Listed here are 8 sheets that contain lead together with their ionisation energy and minimum direct gap, which were computed with r2SCAN+rVV10 using VASP. Before these calculations, all structures were relaxed with rev-vdW-DF2.

| crystal | form | ionisation energy (eV) | minimum direct gap (eV) |
|---|---|---|---|
| PbO | 3 layers | 4.372 | 2.4 |
| Sn2PbO3 | 2 layers | 4.675 | 2.4 |
| GePbO2 | 2 layers | 4.752 | 2.9 |
| SnPbO2 | single layer | 4.902 | 3.1 |
| PbBi2Te4 | 2 layers | 5.193 | 0.8 |
| PbC2O4 | 2 layers | 5.957 | 3.2 |
| PbBr2 | single layer | 7.349 | 3.6 |
| PbBrF | 2 layers | 7.409 | 3.2 |

Of all the crystals in the table, PbBr2 shows the largest minimum direct gap (3.6 eV) and PbBi2Te4 the smallest (0.8 eV). There is a general tendency for the ionisation energy to be higher in crystals whose minimum direct gap is larger. GePbO2 and PbBi2Te4 go against this: GePbO2 has the larger minimum direct gap of the two (2.9 eV against 0.8 eV), yet its ionisation energy is lower (4.752 eV against 5.193 eV).